The following table lists 9 point defects in crystals that contain oxygen together with their maximum atomic spin moment, maximum shift of a host atom, defect formation energy and gap between filled and empty levels, values that were obtained from PBEsol calculations carried out in the unnamed plane-wave code.

| crystal | crystal structure | defect | max. spin moment of an atom (μB) | max. shift of a host atom (Å) | defect formation energy (eV) | gap between filled and empty levels (eV) |
|---|---|---|---|---|---|---|
| PaYO4 | I4_1/amd | Pa vacancy, cell of 23 atoms | 0.53 | 0.161 | 20.79 | 0.00 |
| Na2SO4 | Fddd | Na vacancy, cell of 41 atoms | 0.06 | 0.349 | 4.62 | 0.00 |
| Na7Al3O8 | P-1 | Al vacancy (site 3 of 3), cell of 35 atoms | 0.80 | 0.859 | 11.82 | 0.00 |
| Mn2FeCuO6 | R3 | O vacancy (3-fold site), cell of 39 atoms | 3.30 | 0.188 | 3.62 | 0.00 |
| Li3BiO4 | P2/c | Li vacancy (site 2 of 3), cell of 31 atoms | 0.15 | 0.262 | 4.91 | 0.00 |
| MgZnO2 | Pmc2_1 | Mg vacancy, cell of 31 atoms | 0.28 | 0.474 | 8.33 | 0.00 |
| Nb2O5 | – | Nb vacancy (5-fold site), sheet, cell of 27 atoms | 0.59 | 2.228 | 4.63 | 0.02 |
| PbSb2S3O3 | Cm | Sb vacancy, cell of 26 atoms | 0.22 | 1.755 | 4.16 | 0.12 |
| LiCoO2 | R-3m | F interstitial, cell of 29 atoms | 0.27 | 0.493 | 1.44 | 0.24 |

The largest maximum atomic spin moment in the table is found for the O vacancy in Mn2FeCuO6, namely 3.30 μB, and the smallest for the Na vacancy in Na2SO4, namely 0.06 μB. The defect formation energy offers little guidance as to the maximum atomic spin moment here, since the two show no clear connection across the table. The defects considered here are neutral, and their energies refer to atoms exchanged with the pure elements.